### Electron affinity, ionisation energy and band gap of films with (110) faces

Below are 13 films with (110) faces. For each, electron affinity, ionisation energy and band gap were calculated with HSE06@PBE, using GPAW. The structures used here come from a relaxation with PBEsol. That step came first.

```
crystal      crystal structure              film  electron affinity (eV)  ionisation energy (eV)  band gap (eV)
NaF(110)             rock salt            16.4 Å                    1.09                     8.1           6.99
ZrSiO4(110)           I4_1/amd             9.4 Å                    2.70                     9.1           6.40
NaCl(110)            rock salt            11.9 Å                    1.64                     7.3           5.66
TlBr(110)            rock salt             4.6 Å                    2.07                     6.3           4.21
MgO(110)             rock salt            14.9 Å                    2.25                     6.0           3.73
YAl2N3(110)             Cmc2_1            15.0 Å                    1.40                     4.6           3.17
GeS2(110)                I-42d            13.8 Å                    4.30                     7.4           3.11
MgZnO2(110)             P4/mmm             4.2 Å                    3.00                     5.9           2.92
ZnSe(110)          zinc blende             8.0 Å                    3.46                     6.4           2.91
InP(110)           zinc blende            22.9 Å                    3.99                     5.6           1.57
GaAs(110)          zinc blende            16.1 Å                    3.77                     5.2           1.48
SiGe(110)          zinc blende  17.6 Å, H-capped                    3.33                     4.7           1.40
PbTe(110)            rock salt             9.1 Å                    3.66                     4.9           1.29
```

GeS2(110) has the largest electron affinity in the table, 4.30 eV. The smallest electron affinity belongs to NaF(110), with 1.09 eV. A larger electron affinity mostly goes with a smaller band gap. GeS2(110) does not follow this. Its electron affinity is larger than that of SiGe(110), 4.30 eV against 3.33 eV. Yet its band gap is larger: 3.11 eV against 1.40 eV.